MACE 0.3.16 was used with MACE-MPA-0+D3(BJ) for all entries. The table holds change in volume per atom, distance to the site's neighbours and substitution energy. It covers 10 point defects in crystals that contain indium.

```
crystal,crystal structure,defect,change in volume (%),mean distance to neighbours (Å),substitution energy (eV)
AlIn3O6,R3,"Zr-doped, cell of 40 atoms",3.13,2.1069,-0.70
InSe,P-6m2,"Sr-doped, cell of 32 atoms",2.52,2.9681,-0.41
Y2ScInN4,I-4m2,"C-doped, cell of 32 atoms",0.44,2.3777,3.43
GaIn2Se3,P1,"Sn-doped, cell of 36 atoms",0.35,2.6540,0.43
InSb,zinc blende,"Na-doped, cell of 32 atoms",0.26,2.8526,0.41
Al2In2Sb3As,Pmm2,"Cd-doped, cell of 32 atoms",0.03,2.7341,0.20
In2CdSe4,P-42m,"Cl-doped, cell of 28 atoms",-0.01,2.7191,-0.75
GaInAs2,R3m,"Hg-doped, cell of 28 atoms",-0.20,2.6090,0.73
GaIn5As2N4,P31m,"Si-doped, cell of 36 atoms",-0.63,2.4686,1.22
In3SbP2,P3m1,"O-doped, cell of 24 atoms",-2.65,2.3496,-1.28
```

The top value of the distance to the site's neighbours belongs to Sr-doped InSe: 2.9681 Å. The bottom value belongs to Zr-doped AlIn3O6: 2.1069 Å. The change in volume per atom and the distance to the site's neighbours show no clear relation in this table. Averages help here. The 3 crystals that contain selenium reach a mean distance to the site's neighbours of 2.7804 Å. The rest give a mean of 2.4998 Å.